## Maximum shift of a host atom, outward shift of the neighbours and gap between filled and empty levels for a set of point defects in crystals that contain tantalum

Below are the maximum shift of a host atom, outward shift of the neighbours and gap between filled and empty levels for 10 point defects in crystals that contain tantalum, calculated with PBEsol as implemented in Quantum ESPRESSO 7.5.

| crystal | crystal structure | defect | max. shift of a host atom (Å) | mean outward shift of neighbours (Å) | gap between filled and empty levels (eV) |
|---|---|---|---|---|---|
| K2TaNbO6 | Fm-3m | Nb vacancy, cell of 39 atoms | 0.122 | 0.1 | 0.000 |
| TaNbN2 | Imm2 | Ta vacancy, cell of 35 atoms | 0.112 | 0.1 | 0.000 |
| TaNbO5 | Pmc2_1 | Ta vacancy, cell of 27 atoms | 0.545 | 0.1 | 0.000 |
| Li2TaNbO6 | R3 | Ta vacancy, cell of 39 atoms | 0.627 | 0.3 | 0.000 |
| LaYTa2O8 | C2 | Y-on-Ta antisite (site 1 of 2), cell of 24 atoms | 0.315 | 0.3 | 0.000 |
| Ta3NbO10 | Amm2 | Ta vacancy (site 2 of 3), cell of 27 atoms | 0.866 | -0.1 | 0.044 |
| LiTaO3 | R3c | Ta-on-Li antisite, cell of 40 atoms | 0.177 | 0.0 | 0.097 |
| ScTaPb2O6 | Amm2 | O vacancy (next to 1 Pb, 1 Sc and 1 Ta), cell of 29 atoms | 0.238 | 0.0 | 0.875 |
| Ta2O5 | Pbam | O vacancy (site 3 of 3), cell of 27 atoms | 0.480 | -0.2 | 0.937 |
| TaNb2VO10 | P-4 | V-on-Nb antisite, cell of 28 atoms | 0.229 | -0.1 | 1.591 |

There is a general tendency for the gap between filled and empty levels to be smaller where the outward shift of the neighbours is larger, with some exceptions. The trend breaks for the O vacancy in ScTaPb2O6 relative to the Ta vacancy in Ta3NbO10, where a larger outward shift of the neighbours (0.0 Å rather than -0.1 Å) comes with a gap between filled and empty levels that is larger, namely 0.875 eV rather than 0.044 eV.